### Numerical results for crystals that contain tin: minimum direct gaps

For 14 crystals that contain tin, the minimum direct gaps were calculated with PBEsol, using Quantum ESPRESSO, and are listed below. Structural relaxation was done in advance, with rev-vdW-DF2. The calculations do not determine the mean atomic mass, which the formula gives.

```
crystal	structure	mean atomic mass (u)	minimum direct gap (eV)
ZnSnO2	Pm	54.02	1.366
GeSnO2	Pma2	55.83	2.132
GeSnO2	P4/nmm	55.83	0.795
GeSn3O4	Cm	61.59	1.613
Sn5O6	P2_1/c	62.69	1.768
ZnSn7O8	Cm	64.02	0.496
CdSnO2	P4/nmm	65.78	1.279
CdSnO2	Pm	65.78	1.477
BaSnO2	Pma2	72.01	1.671
Sn7PbO8	Cm	72.89	1.188
SnPbO2	Pma2	89.48	1.791
Sn4TeSeS2	Pm	93.19	0.687
PbSnS2	Pmc2_1	97.51	0.902
Ca3SnI8	P3m1	104.51	2.152
```

Of all entries, Ca3SnI8 has the largest minimum direct gap (2.152 eV) and ZnSn7O8 the smallest minimum direct gap (0.496 eV). The table shows no clear relation between the mean atomic mass and the minimum direct gap.